**Computed minimum optical phonon frequency and volume per atom of selected crystals of space group P-3m1**

The following table summarises minimum optical phonon frequency and volume per atom for 12 crystals of space group P-3m1. The values were computed in UPET 0.3.1 at the PET-MAD-S 1.6 level.

| crystal | min. optical phonon at Γ (cm⁻¹) | volume per atom (Å³) |
|---|---|---|
| TiNbN2 | 139.7 | 10.1 |
| TaMoN2 | 134.7 | 10.4 |
| CuRh | 86.6 | 12.9 |
| Be2HgP2 | −50.8 | 15.6 |
| Li5AgCl6 | 44.2 | 17.6 |
| Si2Ge | 76.1 | 21.0 |
| CaBe2Sb2 | 41.9 | 22.1 |
| InAu3Sn4 | 14.5 | 24.6 |
| WMo2S9 | 10.2 | 25.4 |
| Sn3TeS2 | −66.4 | 27.1 |
| BaSrMg4Bi4 | 35.5 | 33.5 |
| KTlBr2 | 37.0 | 37.0 |

- For KTlBr2, a volume per atom of 37.0 Å³ is obtained, the largest in the table. The smallest, 10.1 Å³, is obtained for TiNbN2.
- The minimum optical phonon frequency and the volume per atom tend to move in opposite directions, a higher minimum optical phonon frequency usually being accompanied by a smaller volume per atom.
- An exception is seen for KTlBr2 and Be2HgP2: KTlBr2 has the higher minimum optical phonon frequency of the two (37.0 cm⁻¹ against −50.8 cm⁻¹), yet its volume per atom is larger (37.0 Å³ against 15.6 Å³).
- The tendency is also broken by BaSrMg4Bi4 and WMo2S9: the minimum optical phonon frequency is higher for BaSrMg4Bi4 (35.5 cm⁻¹) than for WMo2S9 (10.2 cm⁻¹), yet the volume per atom of BaSrMg4Bi4, 33.5 Å³, is larger than the 25.4 Å³ found for WMo2S9.

Negative entries in the phonon frequency table stand for imaginary frequencies, which indicate that the structure is not stable in the form given.